I calculated the elastic constant C33, shear modulus, elastic constant C12 and mean nearest-neighbour distance of 19 crystals that contain silicon with LDA, using GPAW, and collected the results in the following table. Calculations like these said nothing about whether the crystals can all be made. Some of them have never been more than paper structures.

```
crystal    structure  C33 (GPa)  shear modulus (GPa)  C12 (GPa)  mean nearest-neighbour distance (Å)
Mg2SiSnN4        I-4        198                79.94     111.59                                1.871
SiC         wurtzite        564               189.61     116.57                                1.875
SiSn3O8          R-3        488               126.99     187.99                                1.890
Si3C            R-3m        218                35.59     102.76                                1.895
HfSiC2          P3m1        247                64.54     106.69                                1.934
Si2GeSnC2       P3m1        294                61.76      67.94                                1.980
ZnSiP2         I-42d        151                58.60      69.27                                2.263
SiSe2          I-42d         44                16.03      -0.67                                2.280
Si3Ge           R-3m        187                60.28      52.10                                2.355
Si5Sn           P3m1        172                45.66      57.76                                2.370
SiGe            R-3m        178                57.96      47.95                                2.378
Si3Sn           R-3m        151                46.91      50.53                                2.418
SiGe2Pb        P-4m2         92                32.55      30.41                                2.489
Si5Sn3         P-4m2        112                42.91      30.82                                2.496
MoSi2         P6_222        453               161.80      84.51                                2.539
Y2Ni2SiTe        R3m        152                54.05      66.42                                2.558
VSiGe           I4mm        358               130.73     153.55                                2.561
SiSn        wurtzite        144                40.25      40.84                                2.568
WSiGe           I4mm        471               172.54     141.25                                2.610
```

SiC had the highest shear modulus of all the crystals, 189.61 GPa, whereas the shear modulus of SiSe2 was the lowest, 16.03 GPa. I found that a higher shear modulus usually went together with a higher elastic constant C33. This did not hold for ZnSiP2 and Si3C. The shear modulus of ZnSiP2 was higher, 58.60 GPa against 35.59 GPa, yet its elastic constant C33 was lower, 151 GPa against 218 GPa.